Crystals of space group P-43m that contain tellurium and their calculated transverse speed of sound and lattice parameter a

We calculate the transverse speed of sound and lattice parameter a of 10 crystals of space group P-43m that contain tellurium with PBEsol, using GPAW, and collect the values in the table below.

| crystal | transverse speed of sound (km/s) | a (Å) |
|---|---|---|
| ZnCd3Te4 | 1.671 | 6.37 |
| Zn3HgTe4 | 1.808 | 6.17 |
| Cd3HgTe4 | 1.504 | 6.48 |
| Mg3Ag2Te4 | 1.477 | 6.47 |
| Mg3CdTe4 | 1.680 | 6.44 |
| RbK3Na4Te4 | 1.352 | 7.76 |
| Zn4TeSe3 | 2.235 | 5.74 |
| Zn4Te3Se | 2.110 | 5.95 |
| Zn3CdTe4 | 1.904 | 6.16 |
| CdHg3Te4 | 1.375 | 6.50 |

On the whole, the lattice parameter a falls as the transverse speed of sound rises, with some exceptions. Cd3HgTe4 and Mg3Ag2Te4 go against this tendency: Cd3HgTe4 has the higher transverse speed of sound (1.504 km/s against 1.477 km/s), yet its lattice parameter a is larger (6.48 Å against 6.47 Å).